**Computed elastic constant C12, shear modulus, elastic constant C11 and elastic constant C33 for crystals of three elements**

This entry collects 10 crystals of three elements. For each one I list the elastic constant C12, shear modulus, elastic constant C11 and elastic constant C33, calculated in tblite at the GFN1-xTB level.

| crystal | structure | C12 (GPa) | shear modulus (GPa) | C11 (GPa) | C33 (GPa) |
|---|---|---|---|---|---|
| AlIn3P4 | P-4m2 | 45.55 | 25.9 | 108.55 | 88.7 |
| Si7Ge2Sn7 | P3m1 | 31.80 | 17.3 | 72.37 | 116.9 |
| Be4CdTe5 | I-4m2 | 27.43 | 40.7 | 144.19 | 118.5 |
| GaAlAs2 | P3m1 | 46.40 | 29.4 | 104.63 | 124.2 |
| Ga2InAs3 | P6_3mc | 43.14 | 24.7 | 93.40 | 125.2 |
| Ge5Sn2C | P3m1 | 78.30 | 14.9 | 91.11 | 131.1 |
| Al4InP5 | R3m | 47.08 | 33.1 | 117.43 | 132.8 |
| Si5GeSn2 | P3m1 | 49.20 | 27.7 | 99.77 | 140.3 |
| Ti3CN2 | P-3m1 | 168.97 | 113.3 | 402.21 | 402.9 |
| GeSnC12 | R3m | 182.09 | 180.2 | 715.94 | 713.8 |

The elastic constant C33 runs from 88.7 GPa for AlIn3P4 up to 713.8 GPa for GeSnC12. Crystals with a higher elastic constant C33 mostly have a higher elastic constant C12 as well, though not in every case. One exception is Be4CdTe5: its elastic constant C33 is higher than that of AlIn3P4 (118.5 GPa against 88.7 GPa), yet its elastic constant C12 is lower (27.43 GPa against 45.55 GPa). Mean elastic constant C33: 415.9 GPa over the 3 crystals that contain carbon, 120.9 GPa over all others.